The following table gives band gaps for 12 crystals of space group Cm, as calculated by GPAW at the revPBE level. Crystal structures were relaxed with PBE before these calculations. Mean atomic masses are obtained from the formulas and are independent of the calculations. These calculations do not show whether all of these crystals can be made. Some exist only on paper.

```
crystal     mean atomic mass (u)  band gap (eV)
Cd4TeSe2S                     96          0.000
TiWSnTe6                     124          0.000
AlGa2InSb4                    96          0.000
In3SbAsP                      95          0.000
Ga2Ge2Te5                    103          0.000
YAlIn2N4                      50          0.705
Al2SbP                        52          0.898
K4AgAuBiSb                    99          0.991
Sc3GaN4                       33          1.415
Al2GaP3                       36          1.753
In2SiGeO7                     40          2.351
Al5Ga3N8                      29          3.177
```

The data show a general tendency for band gap to fall as mean atomic mass rises. K4AgAuBiSb departs from the tendency relative to In3SbAsP: mean atomic mass 99 u against 95 u, band gap 0.991 eV against 0.000 eV. Its band gap is thus larger although its mean atomic mass is higher. For the 3 entries that contain tellurium, the mean band gap is 0.000 eV. It is 1.254 eV for all other entries.